Density and volume per atom of crystals of space group I4/mmm from calculation

For 8 crystals of space group I4/mmm I calculated the density and volume per atom with PBE, running the calculations in VASP 6.6.1. The results are in the table that follows. I did not calculate the mean atomic mass. It comes directly from the chemical formula.

| crystal | density (g/cm³) | mean atomic mass (u) | volume per atom (Å³) |
|---|---|---|---|
| Te | 5.5 | 127.6 | 38.21 |
| Y | 4.6 | 88.9 | 32.22 |
| CdOs2 | 16.7 | 164.3 | 16.31 |
| Pt2As | 15.9 | 155.0 | 16.20 |
| Al3Os | 7.8 | 67.8 | 14.52 |
| WSi2 | 9.7 | 80.0 | 13.68 |
| ZrSi2O6 | 4.9 | 27.0 | 9.16 |
| MgH2 | 1.6 | 8.8 | 8.88 |

A higher mean atomic mass usually goes with a larger volume per atom here. CdOs2 and Te go against this: with 164.3 u against 127.6 u, CdOs2 has the higher mean atomic mass, while its volume per atom (16.31 Å³) is smaller than that of Te (38.21 Å³). The same kind of exception occurs with Pt2As and Y. Although Pt2As has a higher mean atomic mass (155.0 u, versus 88.9 u for Y), its volume per atom is smaller, namely 16.20 Å³ versus 32.22 Å³. The volume per atom ranges from 8.88 Å³ for MgH2 to 38.21 Å³ for Te.